# The elastic constant C13, elastic constant C33, mean nearest-neighbour distance and shear modulus of crystals that contain lead

The table below collects the elastic constant C13, elastic constant C33, mean nearest-neighbour distance and shear modulus of 6 crystals that contain lead, all of which were calculated with PBEsol in Quantum ESPRESSO 7.5.

| crystal | structure | C13 (GPa) | C33 (GPa) | mean nearest-neighbour distance (Å) | shear modulus (GPa) |
|---|---|---|---|---|---|
| LiGaPb2O6 | P-31m | 72 | 202.3 | 2.056 | 61.92 |
| TaAlPb2O6 | P4/mmm | 118 | 301.3 | 2.082 | 109.96 |
| ZrTiPb2O6 | P4/mmm | 106 | 315.0 | 2.148 | 89.44 |
| BaHf2PbO6 | P4/mmm | 90 | 357.8 | 2.233 | 98.06 |
| Pb6SeS5 | P-3m1 | 46 | 84.9 | 2.961 | 32.65 |
| SnPbTe2 | R-3m | 35 | 68.5 | 3.162 | 29.73 |

The largest mean nearest-neighbour distance in the table is found for SnPbTe2, namely 3.162 Å, and the smallest for LiGaPb2O6, namely 2.056 Å. The elastic constant C13 and the mean nearest-neighbour distance tend to run in opposite directions here: a higher elastic constant C13 usually goes together with a smaller mean nearest-neighbour distance. An exception can be seen in ZrTiPb2O6 compared with LiGaPb2O6, since ZrTiPb2O6 has a higher elastic constant C13 (106 GPa as opposed to 72 GPa) but a larger mean nearest-neighbour distance (2.148 Å as opposed to 2.056 Å).